For 9 single layers, the band gap, ionisation energy and electron affinity were computed with PBEsol using GPAW, and the results are collected in the following table. The crystal structures used here had previously been relaxed with LDA.

```
crystal	band gap (eV)	ionisation energy (eV)	electron affinity (eV)
TaVPbS6	0.5	6.1	5.6
SnTe	0.5	3.9	3.4
GeTe	0.6	4.1	3.4
CrClO	0.7	5.4	4.7
As2Se3	0.8	4.9	4.2
Sb2Se3	0.8	5.0	4.2
PbTe	1.1	4.4	3.2
Bi2Se3	1.1	5.4	4.2
In2Se3	1.3	5.3	3.9
```

Of the crystals listed, TaVPbS6 has the highest ionisation energy, 6.1 eV, and SnTe has the lowest ionisation energy, 3.9 eV. In general, the electron affinity is larger where the ionisation energy is higher. A counterexample is In2Se3, whose ionisation energy (5.3 eV) is higher than that of As2Se3 (4.9 eV) but whose electron affinity (3.9 eV) is smaller than the value for As2Se3 (4.2 eV). For the subset of 3 crystals that contain tellurium, the average ionisation energy amounts to 4.1 eV, whereas the other crystals average 5.3 eV.